In this exercise we examine 12 crystals with the rock-salt structure. The table reports their lattice parameter a and Fermi velocity, each calculated with optB88-vdW as implemented in SIESTA.

| crystal | a (Å) | mean Fermi velocity (×10⁵ m/s) |
|---|---|---|
| ZrC | 4.7178 | 5.6 |
| ZnSe | 5.4185 | 4.5 |
| YSe | 5.7788 | 8.3 |
| ScBi | 6.0168 | 5.8 |
| MnO | 4.4288 | 3.6 |
| NbC | 4.4989 | 7.8 |
| LaS | 5.9068 | 6.9 |
| TaC | 4.4831 | 9.3 |
| YS | 5.5328 | 8.8 |
| NbN | 4.4369 | 8.3 |
| ScS | 5.2224 | 7.1 |
| ScSb | 5.8811 | 6.3 |

Of the crystals in the table, ScBi has the largest lattice parameter a, at 6.0168 Å, and MnO the smallest, at 4.4288 Å. For these crystals, knowing the Fermi velocity tells us little about the lattice parameter a.